Here are 12 films that contain zirconium with their mean nearest-neighbour distance and surface energy. The values come from SevenNet-0 calculations run in SevenNet 0.13.0.

```
crystal         crystal structure    film  mean nearest-neighbour distance (Å)  surface energy (J/m²)
ZrHfCN(010)                P2_1/m   6.5 Å                                2.145                  2.519
ZrN(110)                rock salt  11.2 Å                                2.232                  2.074
ZrHfSi2(010)               Pmc2_1   5.3 Å                                2.568                  2.067
ZrNbP(001)                   Pnma  16.5 Å                                2.613                  1.991
Zr4CuAg(100)                 C2/m   5.7 Å                                2.796                  1.862
ZrTiSi4(110)                 F222   8.6 Å                                2.567                  1.778
ZrHf(11-20)               WC type  12.9 Å                                3.021                  1.678
ZrHfN(100)                   Cmmm  11.2 Å                                2.215                  1.634
Zr3Hf(11-20)                P-6m2   6.4 Å                                2.943                  1.507
ZrHfO4(010)                    Pc  10.1 Å                                2.069                  1.474
Zr4AlPb(11-20)              P-6m2   7.5 Å                                2.941                  1.114
ZrTiO4(001)                I4_1/a   7.8 Å                                1.899                  0.766
```

The largest mean nearest-neighbour distance here belongs to ZrHf(11-20), at 3.021 Å. The smallest mean nearest-neighbour distance belongs to ZrTiO4(001), at 1.899 Å. The mean nearest-neighbour distance and the surface energy don't appear to be related in any obvious way here.